## Survey of effective electron mass and lattice parameter a in crystals of space group I-4 that contain nitrogen

This table collects the effective electron mass and lattice parameter a of 8 crystals of space group I-4 that contain nitrogen. The values come from optB88-vdW calculations carried out in SIESTA.

| crystal | electron mass (mₑ) | a (Å) |
|---|---|---|
| Sr2SiGeN4 | 0.3 | 5.624 |
| Ca2SiGeN4 | 0.4 | 5.398 |
| Cd2SiGeN4 | 0.2 | 4.926 |
| Mg2SiGeN4 | 0.3 | 4.704 |
| Zn2InPN4 | 0.2 | 4.611 |
| ScZn2PN4 | 0.5 | 4.530 |
| Zn2GaPN4 | 0.3 | 4.527 |
| Zn2AlPN4 | 0.3 | 4.492 |

- No crystal in the table exceeds the lattice parameter a of Sr2SiGeN4, which is 5.624 Å. None falls below that of Zn2AlPN4, which is 4.492 Å.
- The effective electron mass and the lattice parameter a show no evident connection here.
- Averaged over the 4 crystals that contain germanium, the lattice parameter a is 5.163 Å. The remaining crystals average 4.540 Å.
- Down the group, the lattice parameter a rises at every step: Zn2AlPN4 4.492 Å, Zn2GaPN4 4.527 Å, Zn2InPN4 4.611 Å.